# Table of substitution energy, distance to the site's neighbours and density of states near the Fermi level for arsenic-doped crystals

The table below covers 8 arsenic-doped crystals. For each one it gives the substitution energy, distance to the site's neighbours and density of states near the Fermi level as I computed them with PBE in GPAW.

| crystal | crystal structure | defect | substitution energy (eV) | mean distance to neighbours (Å) | DOS within 0.4 eV of the Fermi level (states/eV per atom) |
|---|---|---|---|---|---|
| PdSe2 | Pa-3 | As-doped, cell of 24 atoms | −0.28 | 2.54 | 0.6 |
| Ti2SiGe | Pmmm | As-doped, cell of 32 atoms | −0.34 | 2.88 | 0.7 |
| NbReSi | P-62m | As-doped, cell of 27 atoms | 1.19 | 2.59 | 0.5 |
| W3Si5Ge | Fmm2 | As-doped, cell of 27 atoms | 1.13 | 2.69 | 0.2 |
| Si4GeC3 | P-43m | As-doped, cell of 32 atoms | −1.44 | 2.26 | 0.1 |
| LiFeP | P4/nmm | As-doped, cell of 24 atoms | 0.69 | 2.34 | 0.5 |
| LiPd3 | Cu3Au type | As-doped, cell of 32 atoms | 0.17 | 2.76 | 0.8 |
| Si5Ge2SnC4 | P3m1 | As-doped, cell of 36 atoms | 0.19 | 2.40 | 0.2 |

- I see a tendency for a higher density of states near the Fermi level to come with a larger distance to the site's neighbours, with a few entries that don't follow it.
- It doesn't hold for every pair. For As-doped PdSe2 I get a density of states near the Fermi level of 0.6 states/eV per atom and a distance to the site's neighbours of 2.54 Å, for As-doped W3Si5Ge a density of states near the Fermi level of 0.2 states/eV per atom and a distance to the site's neighbours of 2.69 Å, so As-doped PdSe2 has the higher density of states near the Fermi level but its distance to the site's neighbours is smaller.
- The mean density of states near the Fermi level is 0.3 states/eV per atom among the 4 crystals that contain germanium, against 0.6 states/eV per atom among those that don't.
- Of all the entries, As-doped LiPd3 comes out with the highest density of states near the Fermi level (0.8 states/eV per atom), while the lowest density of states near the Fermi level belongs to As-doped Si4GeC3 (0.1 states/eV per atom).

I treated the defects as neutral and took the pure elements as the reference for exchanged atoms.